Table of density, shear modulus and Poisson's ratio for crystals of three elements

Here are 11 crystals of three elements. For each I give the density, shear modulus and Poisson's ratio as I calculated them at the MACE-MPA-0 level with MACE.

| crystal | structure | density (g/cm³) | shear modulus (GPa) | Poisson's ratio |
|---|---|---|---|---|
| NbWGe4 | P4/mmm | 9.8 | 108.8 | 0.221 |
| VWB4 | Pmma | 9.3 | 190.1 | 0.237 |
| NbAl6Mo | Cmmm | 4.8 | 93.9 | 0.244 |
| MgGeO3 | R32 | 4.8 | 92.5 | 0.264 |
| TaWSi2 | P4/mmm | 11.1 | 58.2 | 0.278 |
| NbAsO4 | Cmmm | 5.1 | 64.6 | 0.297 |
| Mg2Sc6N | Fm-3m | 2.9 | 26.0 | 0.321 |
| Ge2SnN4 | I-42d | 5.9 | 65.9 | 0.323 |
| TaW5Mo2 | Pm | 16.5 | 133.8 | 0.328 |
| PdPtS2 | I4_122 | 7.9 | 25.5 | 0.390 |
| AlCoNi | half-Heusler | 5.8 | 18.4 | 0.431 |

The shear modulus ranges from 18.4 GPa for AlCoNi up to 190.1 GPa for VWB4. As far as I can see, shear modulus tends to drop as Poisson's ratio rises in this set.

One case that goes against this is TaW5Mo2 and TaWSi2: TaW5Mo2 has the higher Poisson's ratio of the two (0.328 against 0.278), yet its shear modulus of 133.8 GPa is higher than the 58.2 GPa of TaWSi2. Split by whether they contain tungsten, the crystals give mean shear moduli of 122.7 GPa (those 4) and 55.3 GPa (the rest).